Calculations with PBEsol in VASP 6.6.1 gave the substitution energy, density of states near the Fermi level and distance to the site's neighbours shown below for 18 zinc-doped crystals.

| crystal | crystal structure | defect | substitution energy (eV) | DOS within 0.4 eV of the Fermi level (states/eV per atom) | mean distance to neighbours (Å) |
|---|---|---|---|---|---|
| Li2Si | R-3m | Zn-doped, cell of 24 atoms | 0.33 | 0.19 | 2.8160 |
| Al2NiCu | P2/m | Zn-doped, cell of 32 atoms | 0.32 | 0.37 | 2.6181 |
| Ti3Au | Pm-3n | Zn-doped, cell of 32 atoms | 1.06 | 1.08 | 2.8121 |
| CoCuO4 | Cmmm | Zn-doped, cell of 24 atoms | −0.91 | 0.72 | 1.9696 |
| AlMoB | Cmcm | Zn-doped, cell of 30 atoms | 0.39 | 0.22 | 2.3195 |
| Al2Cu | P2/m | Zn-doped, cell of 36 atoms | 0.07 | 0.32 | 2.7014 |
| ZrHg3 | Cu3Au type | Zn-doped, cell of 32 atoms | 1.56 | 0.66 | 3.0859 |
| LaAl2Ge2 | P-3m1 | Zn-doped, cell of 30 atoms | −0.03 | 0.35 | 2.5628 |
| Mg5Pb | P-62m | Zn-doped, cell of 36 atoms | 0.16 | 0.42 | 3.1681 |
| SrPdPtAs2 | Cmme | Zn-doped, cell of 30 atoms | 0.69 | 0.43 | 2.5468 |
| Cr3Ga | Pm-3n | Zn-doped, cell of 32 atoms | 0.90 | 0.66 | 2.5274 |
| Cu | fcc | Zn-doped, cell of 27 atoms | −0.18 | 0.31 | 2.5375 |
| Fe2As | P4/nmm | Zn-doped, cell of 24 atoms | 1.11 | 1.02 | 2.5285 |
| AlMoSi | P3_212 | Zn-doped, cell of 27 atoms | 1.01 | 0.43 | 2.6621 |
| Li2AlAg | F-43m | Zn-doped, cell of 32 atoms | 0.22 | 0.33 | 2.6804 |
| CoNi3Si8 | Pm-3m | Zn-doped, cell of 24 atoms | 3.21 | 0.28 | 2.4384 |
| AlAg | Pm | Zn-doped, cell of 32 atoms | 0.07 | 0.30 | 2.8246 |
| Zr3Ag | P4/mmm | Zn-doped, −1% biaxial strain in the (001) plane, cell of 32 atoms | −0.65 | 1.17 | 3.0275 |

Zn-doped Mg5Pb has the largest distance to the site's neighbours in the table, 3.1681 Å, and Zn-doped CoCuO4 the smallest, 1.9696 Å. The data give no clear link between the density of states near the Fermi level and the distance to the site's neighbours. The 4 crystals that contain copper have a mean distance to the site's neighbours of 2.4567 Å. The others average 2.7143 Å. Defect energies are for neutral defects, with atoms exchanged with the pure elements.